For 9 crystals that contain nickel, the table gives the density and mean nearest-neighbour distance as calculated with PW91 using SIESTA.

| crystal | structure | density (g/cm³) | mean nearest-neighbour distance (Å) |
|---|---|---|---|
| NiCu2O4 | Imma | 5.83 | 1.9310 |
| NiO | R-3m | 6.76 | 2.0938 |
| ZnNiS2 | C2/m | 4.69 | 2.2717 |
| MnNiCl4 | Cmmm | 3.49 | 2.4171 |
| NiPd3Si3Ge | Pm | 7.43 | 2.4248 |
| MnFeNi2 | Pmmm | 8.24 | 2.5114 |
| LaNi5 | P6/mmm | 8.37 | 2.5253 |
| Ni2TeSe | P-3m1 | 7.86 | 2.5639 |
| FeCoNiPt | Pmmm | 12.22 | 2.5871 |

As a rule, the density is higher where the mean nearest-neighbour distance is larger, with some exceptions. One exception is MnNiCl4. It has a larger mean nearest-neighbour distance than NiCu2O4, 2.4171 Å against 1.9310 Å, but a lower density, 3.49 g/cm³ against 5.83 g/cm³. For Ni2TeSe and FeCoNiPt, the mean nearest-neighbour distance is close, at 2.5639 Å and 2.5871 Å. The density, at 7.86 g/cm³ and 12.22 g/cm³, is not.